We look at 6 crystals that contain silicon in this table. The minimum direct gap, mean nearest-neighbour distance and maximum zone-centre phonon frequency without LO shift were calculated with PBEsol, using SIESTA 5.4.2.

```
crystal	minimum direct gap (eV)	mean nearest-neighbour distance (Å)	max. phonon at Γ, no LO shift (cm⁻¹)
Si4GeSn (Imm2)	0.269	2.4347	463.78
Si3N4 (P6_3/m)	4.232	1.7420	1042.01
SiGe (Pmma)	0.557	2.3945	486.69
OsSi (P2_13)	0.561	2.3814	478.79
Ga2SiS (I-42d)	1.383	2.4005	409.00
CdAu2SiS4 (I-42m)	0.303	2.2952	482.15
```

The mean nearest-neighbour distance and the maximum zone-centre phonon frequency without LO shift mostly move in opposite directions here. Where the mean nearest-neighbour distance is larger, the maximum zone-centre phonon frequency without LO shift is usually lower. The tendency does not always hold. For Si4GeSn the mean nearest-neighbour distance is 2.4347 Å, for Ga2SiS it is 2.4005 Å. The maximum zone-centre phonon frequency without LO shift of Si4GeSn is 463.78 cm⁻¹, which is higher than the 409.00 cm⁻¹ of Ga2SiS.